Calculated values (SevenNet-l3i5, SevenNet 0.13.0) of the maximum zone-centre phonon frequency without LO shift, Debye temperature and Poisson's ratio are tabulated for 11 crystals that contain mercury.

| crystal | structure | max. phonon at Γ, no LO shift (cm⁻¹) | elastic Debye temperature (K) | Poisson's ratio |
|---|---|---|---|---|
| ZnCdHgTe3 | Imm2 | 164.36 | 155.5 | 0.33 |
| Cd4Hg2TeSe5 | P3m1 | 171.41 | 150.0 | 0.37 |
| KHgCl3 | cubic perovskite | 214.64 | 168.0 | 0.35 |
| MgHg4Te4Se | I-4 | 229.88 | 137.7 | 0.35 |
| Hg5TeSe2S2 | Imm2 | 232.44 | 140.2 | 0.36 |
| Cd2Hg2SeS3 | P3m1 | 270.06 | 171.5 | 0.37 |
| MgHgS2 | R3m | 301.23 | 204.3 | 0.35 |
| Zn2Hg2SeS3 | P3m1 | 303.39 | 191.9 | 0.36 |
| Mg2Hg2SeS3 | P3m1 | 329.10 | 200.9 | 0.35 |
| Ca3HgO4 | P4/mmm | 487.57 | 429.0 | 0.28 |
| HgGeO3 | R32 | 650.78 | 245.7 | 0.42 |

HgGeO3 has the highest maximum zone-centre phonon frequency without LO shift (650.78 cm⁻¹) and ZnCdHgTe3 the lowest maximum zone-centre phonon frequency without LO shift (164.36 cm⁻¹). Where the maximum zone-centre phonon frequency without LO shift is higher, the Debye temperature is mostly higher too. Against the tendency, the Debye temperature of MgHg4Te4Se is lower than that of ZnCdHgTe3 (137.7 K against 155.5 K), although MgHg4Te4Se has the higher maximum zone-centre phonon frequency without LO shift (229.88 cm⁻¹ against 164.36 cm⁻¹). Hg5TeSe2S2 and KHgCl3 likewise depart from the tendency. The maximum zone-centre phonon frequency without LO shift of Hg5TeSe2S2 is higher (232.44 cm⁻¹ against 214.64 cm⁻¹), but its Debye temperature, at 140.2 K, is lower than the 168.0 K of KHgCl3. It is not shown by these calculations that all of the crystals can be made. Some exist only on paper.